### Calculated maximum atomic spin moment and density of states near the Fermi level of point defects in crystals that contain iron

The table lists maximum atomic spin moment and density of states near the Fermi level for 10 point defects in crystals that contain iron. All values were obtained from r2SCAN calculations in the unnamed code. Crystal structures were relaxed beforehand with PBEsol.

```
crystal     crystal structure                                                             defect  max. spin moment of an atom (μB)  DOS within 0.4 eV of the Fermi level (states/eV per atom)
FeNiB2                   Amm2                          B vacancy (site 2 of 2), cell of 23 atoms                             1.928                                                       0.40
Fe                        bcc                                         Zn-doped, cell of 32 atoms                             2.689                                                       0.67
FeCo3                  P4/mmm                                Co-on-Fe antisite, cell of 32 atoms                             2.841                                                       0.73
FeNi                   P4/mmm                                   B interstitial, cell of 33 atoms                             2.910                                                       0.55
Fe2Co3Cu3                P4mm  Fe-on-Cu antisite (next to 2 Co, 6 Cu and 4 Fe), cell of 32 atoms                             2.948                                                       0.66
KLaTaFeO6                P4mm                                                            16.7% N                             3.057                                                       0.14
FeNi6Pt                P4/mmm        Fe-on-Ni antisite (next to 8 Ni and 4 Pt), cell of 32 atoms                             3.175                                                       0.87
Sr3Fe2CuO6             P4/mmm                         O vacancy (next to 2 Fe), cell of 47 atoms                             3.183                                                       0.24
Ba2MnFeO6              P4/mmm                                                            4.17% F                             3.254                                                       0.13
FePd3              Cu3Au type                                Fe-on-Pd antisite, cell of 32 atoms                             3.538                                                       0.67
```

Among all entries, the Fe-on-Pd antisite in FePd3 has the largest maximum atomic spin moment at 3.538 μB, while the B vacancy in FeNiB2 has the smallest at 1.928 μB. Across these crystals, density of states near the Fermi level does not follow maximum atomic spin moment in any evident way. The 3 crystals that contain nickel have a mean maximum atomic spin moment of 2.671 μB, the others 3.073 μB. Despite similar maximum atomic spin moments, 3.175 μB for the Fe-on-Ni antisite in FeNi6Pt and 3.183 μB for the O vacancy in Sr3Fe2CuO6, their densities of states near the Fermi level differ clearly: 0.87 states/eV per atom against 0.24 states/eV per atom.